Calculations with GPAW at the PW91 level supply the density of states near the Fermi level and Fermi velocity of the 7 crystals that contain silicon assembled in the table. Structural relaxation preceded the calculations and was performed with PBE. The column of mean atomic masses derives from the formulas and not from the calculations.

| crystal | DOS within 0.2 eV of the Fermi level (states/eV per atom) | mean atomic mass (u) | mean Fermi velocity (×10⁵ m/s) |
|---|---|---|---|
| Ti2SiGe (C2/m) | 0.56 | 49.1 | 3.2 |
| TiVSi2 (Cmmm) | 0.65 | 38.7 | 3.3 |
| ZrTiSi2 (Cmmm) | 0.56 | 48.8 | 3.7 |
| ZrWSi (P3m1) | 0.55 | 101.0 | 3.8 |
| HfTiSi2 (Cmmm) | 0.53 | 70.6 | 3.9 |
| SiSn (R-3m) | 0.21 | 73.4 | 4.4 |
| AlNi2Si (P4/mmm) | 0.27 | 43.1 | 7.8 |

The Fermi velocity spans the range from 3.2 ×10⁵ m/s for Ti2SiGe to 7.8 ×10⁵ m/s for AlNi2Si. In most of these crystals a higher density of states near the Fermi level is matched by a lower Fermi velocity, although this holds as a tendency rather than a rule. One pair that goes against it is TiVSi2 and Ti2SiGe. Although TiVSi2 has the higher density of states near the Fermi level, 0.65 states/eV per atom compared with 0.56 states/eV per atom, its Fermi velocity of 3.3 ×10⁵ m/s is higher than the 3.2 ×10⁵ m/s of Ti2SiGe. For the 4 crystals that contain titanium, the mean Fermi velocity comes to 3.5 ×10⁵ m/s, and for the remaining crystals to 5.3 ×10⁵ m/s.